**The density, mean nearest-neighbour distance and lattice parameter c of crystals of space group P4_12_12 that contain oxygen from calculation**

Collected below are the density, mean nearest-neighbour distance and lattice parameter c of 6 crystals of space group P4_12_12 that contain oxygen, obtained from PBE calculations carried out with Quantum ESPRESSO. Only the mean atomic mass is independent of the calculations. It is obtained from the formula of each crystal.

| crystal | mean atomic mass (u) | density (g/cm³) | mean nearest-neighbour distance (Å) | c (Å) |
|---|---|---|---|---|
| CO2 | 14.67 | 3.116 | 1.3778 | 5.65 |
| LiAlO2 | 16.48 | 2.552 | 1.8187 | 6.30 |
| LiGaO2 | 27.17 | 3.889 | 1.8824 | 6.43 |
| SiO2 | 20.03 | 2.177 | 1.6257 | 7.10 |
| SeO2 | 36.99 | 3.805 | 1.6793 | 7.16 |
| GeO2 | 34.88 | 3.670 | 1.7662 | 7.30 |

At the upper end of the lattice parameter c values stands GeO2 with 7.30 Å. The lower end is held by CO2, with 5.65 Å. Where the mean atomic mass is higher, the lattice parameter c is usually larger too. The tendency is not without exceptions. Thus LiGaO2 has a higher mean atomic mass than SiO2 (27.17 u against 20.03 u), yet its lattice parameter c is smaller: 6.43 Å compared with 7.10 Å. Replacing one element by the next member below it in the same group, as in CO2 5.65 Å, SiO2 7.10 Å, GeO2 7.30 Å, raises the lattice parameter c at every step.